Calculated distance to the site's neighbours and change in volume per atom of point defects in crystals that contain oxygen

In UPET 0.3.1, with PET-MAD-S 1.6, the distance to the site's neighbours and change in volume per atom were calculated for 7 point defects in crystals that contain oxygen, and the table reports the results.

```json
[
  {"crystal": "NaNbO3", "crystal structure": "R3c", "defect": "Cd-doped, cell of 40 atoms", "mean distance to neighbours (Å)": 2.41, "change in volume (%)": -0.24},
  {"crystal": "ZrO2", "crystal structure": "I4_1/amd", "defect": "12.5% F", "mean distance to neighbours (Å)": 2.23, "change in volume (%)": 2.17},
  {"crystal": "Ga2O3", "crystal structure": "R-3c", "defect": "25% Zr", "mean distance to neighbours (Å)": 2.15, "change in volume (%)": 15.56},
  {"crystal": "IrO2", "crystal structure": "Pa-3", "defect": "6.25% F", "mean distance to neighbours (Å)": 2.08, "change in volume (%)": 1.14},
  {"crystal": "ZrTi3O8", "crystal structure": "Pm", "defect": "12.5% F", "mean distance to neighbours (Å)": 1.95, "change in volume (%)": 2.25},
  {"crystal": "ReO3", "crystal structure": "ReO3 type", "defect": "12.5% Ta", "mean distance to neighbours (Å)": 1.93, "change in volume (%)": 1.44},
  {"crystal": "CoPtO2", "crystal structure": "R-3m", "defect": "Ge-doped, cell of 28 atoms", "mean distance to neighbours (Å)": 1.90, "change in volume (%)": 1.31}
]
```

Between the distance to the site's neighbours and the change in volume per atom, no clear relation can be seen in these results. Of all entries, Ga2O3 with 25% Zr shows the largest change in volume per atom and Cd-doped NaNbO3 the smallest, with 15.56 % and −0.24 % respectively.